Calculated volume per atom, maximum zone-centre phonon frequency without LO shift and minimum optical phonon frequency across crystals that contain hafnium

The table lists the volume per atom, maximum zone-centre phonon frequency without LO shift and minimum optical phonon frequency of 13 crystals that contain hafnium, which we calculate with SevenNet-0 in SevenNet 0.13.0. The formula alone fixes the mean atomic mass, so the calculations do not affect it.

| crystal | structure | volume per atom (Å³) | max. phonon at Γ, no LO shift (cm⁻¹) | mean atomic mass (u) | min. optical phonon at Γ (cm⁻¹) |
|---|---|---|---|---|---|
| MgHfO3 | C2/m | 13.24 | 772.1 | 50 | 55.44 |
| Zr2HfSiO8 | Pmm2 | 10.88 | 709.0 | 43 | -255.27 |
| HfNbPb2O6 | I4mm | 14.24 | 699.8 | 78 | -34.90 |
| BaHf2PbO6 | Pmm2 | 14.73 | 699.6 | 80 | 34.83 |
| Hf2TiC3 | P-3m1 | 11.83 | 645.3 | 73 | 104.34 |
| SrHfTi2O6 | R32 | 11.77 | 639.1 | 46 | -193.45 |
| Hf2FeNiO6 | R3 | 11.86 | 601.2 | 57 | 98.66 |
| HfTiMo2N4 | Pmm2 | 10.50 | 544.4 | 59 | 73.29 |
| HfTiC | R3m | 15.21 | 541.5 | 79 | 186.13 |
| HfGeSO2 | P4/mmm | 16.74 | 539.2 | 63 | -204.16 |
| HfNbCN | P4/mmm | 11.63 | 448.7 | 74 | 91.23 |
| Hf2TiNbSi4 | Pm | 16.30 | 382.2 | 76 | 79.81 |
| HfZnSb | half-Heusler | 24.57 | 147.5 | 122 | 92.18 |

HfZnSb shows the largest volume per atom in the table (24.57 Å³), while HfTiMo2N4 shows the smallest (10.50 Å³). Where the mean atomic mass is higher, the volume per atom is usually larger too. One exception involves HfNbPb2O6 and HfGeSO2. The mean atomic mass of HfNbPb2O6 is higher (78 u against 63 u), but its volume per atom is smaller (14.24 Å³ against 16.74 Å³). In the table of phonon frequencies, a negative value represents an imaginary frequency. A structure with such a frequency is not stable in this form.